### Calculated degree of spin polarisation near the Fermi level, net spin moment per atom and density of states near the Fermi level for crystals of space group R3

This entry records degree of spin polarisation near the Fermi level, net spin moment per atom and density of states near the Fermi level for 10 crystals of space group R3. None of the values are measured: each comes from a PBE calculation in GPAW.

```
crystal    degree of spin polarisation (%)  net moment per atom (μB)  DOS within 0.2 eV of the Fermi level (states/eV per atom)
Fe4Si3Sn                                76                     0.513                                                      0.835
MnSnS3                                  72                     0.602                                                      0.284
ZnCuSn2O6                              100                     0.100                                                      0.447
AlRuBi2O6                               95                     0.100                                                      0.465
MnSnTe3                                 38                     0.629                                                      0.453
Mn3CrGe4                                22                     0.838                                                      0.744
MnSnSe3                                 11                     0.691                                                      0.406
VAl2BiO6                               100                     0.200                                                      0.542
Mn3FeGe4                                52                     0.895                                                      0.523
ScMnBi2O6                              100                     0.400                                                      0.398
```

Where the degree of spin polarisation near the Fermi level is higher, the net spin moment per atom is mostly smaller, though not in every case. Compare Mn3FeGe4 and MnSnSe3. Although Mn3FeGe4 has the higher degree of spin polarisation near the Fermi level (52 %, with 11 % for MnSnSe3), its net spin moment per atom is larger, at 0.895 μB against 0.691 μB. A further case: ScMnBi2O6 has a higher degree of spin polarisation near the Fermi level than AlRuBi2O6 (100 % as opposed to 95 %), and yet the net spin moment per atom of ScMnBi2O6, 0.400 μB, is larger than that of AlRuBi2O6, 0.100 μB.